Here we present electron affinity, band gap and ionisation energy for 14 films with (110) faces, all calculated with PBE in CP2K. We used structures previously relaxed at the LDA level.

| crystal | crystal structure | film | electron affinity (eV) | band gap (eV) | ionisation energy (eV) |
|---|---|---|---|---|---|
| CdO(110) | – | 14 Å, Cd at the surface | 5.3 | 0.329 | 5.671 |
| In2SbP(110) | – | 9 Å, P at the surface | 4.3 | 0.577 | 4.862 |
| Ga2S3(110) | Imm2 | 13.7 Å | 4.1 | 2.308 | 6.395 |
| AgGaS2(110) | I-42d | 7.9 Å | 4.1 | 1.804 | 5.856 |
| In2SbAs(110) | – | 9 Å, As at the surface | 4.0 | 0.706 | 4.691 |
| GaSb(110) | zinc blende | 12.8 Å | 3.9 | 0.475 | 4.370 |
| InSb(110) | zinc blende | 9.1 Å | 3.7 | 0.754 | 4.478 |
| ZnSe(110) | zinc blende | 11.8 Å | 3.7 | 1.882 | 5.553 |
| ScAl2GaN4(110) | – | 8 Å, Ga at the surface | 3.6 | 1.229 | 4.818 |
| GaCuSe2(110) | I-42d | 3.9 Å | 3.6 | 1.927 | 5.501 |
| ZrO2(110) | I4_1/amd | 4.2 Å | 2.3 | 2.828 | 5.163 |
| ScAlN2(110) | – | 8 Å, Sc at the surface | 2.2 | 1.307 | 3.506 |
| BaS(110) | rock salt | 13.3 Å | 1.8 | 1.913 | 3.688 |
| LuScAl2N4(110) | – | 8 Å, Lu at the surface | 1.5 | 0.664 | 2.192 |

As a general tendency, the electron affinity is larger in crystals whose ionisation energy is higher. ZrO2(110) and GaSb(110) go against this trend: ZrO2(110) has the higher ionisation energy of the two (5.163 eV against 4.370 eV), yet its electron affinity is smaller (2.3 eV against 3.9 eV). For the 3 crystals that contain scandium, the electron affinity averages 2.4 eV. The other crystals average 3.7 eV.